Silver interstitials, defect formation energy and maximum shift of a host atom

The table gives defect formation energy and maximum shift of a host atom for 7 silver interstitials, calculated with PBEsol in the unnamed plane-wave code.

```
crystal     crystal structure                                                                     defect  defect formation energy (eV)  max. shift of a host atom (Å)
BaSi2                  P4_332                                          Ag interstitial, cell of 49 atoms                           2.2                          1.993
Ag2CO3                 P2_1/m                                          Ag interstitial, cell of 37 atoms                           2.4                          1.015
AgSnBi                   R-3m                                          Ag interstitial, cell of 25 atoms                           0.0                          2.224
LiAg3                P6_3/mmc  Ag interstitial, +3% biaxial strain in the (0001) plane, cell of 25 atoms                           1.4                          2.666
ScAgGe                  P-62m                                          Ag interstitial, cell of 28 atoms                           3.5                          1.261
NaLiAg2Cl4               Pmm2                                          Ag interstitial, cell of 33 atoms                           2.2                          1.056
SiC                    P6_3mc                                          Ag interstitial, cell of 73 atoms                          10.1                          0.190
```

Defect formation energy and maximum shift of a host atom tend to move in opposite directions in this table. An exception is the Ag interstitial in LiAg3. Its defect formation energy, 1.4 eV, is higher than that of the Ag interstitial in AgSnBi, 0.0 eV, but its maximum shift of a host atom, 2.666 Å, is larger than the 2.224 Å of the Ag interstitial in AgSnBi. The defect formation energy is highest for the Ag interstitial in SiC and lowest for the Ag interstitial in AgSnBi.